Each row gives one of 9 crystals of four elements, with the density of states near the Fermi level and degree of spin polarisation near the Fermi level calculated with revTPSS in VASP 6.6.1. Relaxation of the crystal structures was done first, with PBEsol.

```
crystal              DOS within 0.2 eV of the Fermi level (states/eV per atom)  degree of spin polarisation (%)
HfRuPb2O6 (I4/m)                                                         0.279                            98.29
SrLaFe2O6 (R32)                                                          0.336                            49.36
LaFe2PbO6 (R32)                                                          0.353                            49.23
ZnCoPb2Se4 (P4/mmm)                                                      0.362                            59.32
ZnCoPb2O4 (P4/mmm)                                                       0.417                            61.48
Hf2Ti2VN5 (Imm2)                                                         0.456                            13.12
MnInNiPd (F-43m)                                                         0.559                            28.95
TiCo3Pt3Mo (P-4m2)                                                       0.679                            19.64
MnCoNiGe (F-43m)                                                         0.837                            47.20
```

The degree of spin polarisation near the Fermi level ranges from 13.12 % for Hf2Ti2VN5 to 98.29 % for HfRuPb2O6. A higher degree of spin polarisation near the Fermi level mostly goes with a lower density of states near the Fermi level. One exception is MnCoNiGe. It has a higher degree of spin polarisation near the Fermi level than Hf2Ti2VN5, 47.20 % against 13.12 %, but a higher density of states near the Fermi level, 0.837 states/eV per atom against 0.456 states/eV per atom. A mean degree of spin polarisation near the Fermi level of 67.08 % holds for the 4 crystals that contain lead, and one of 31.65 % for the others.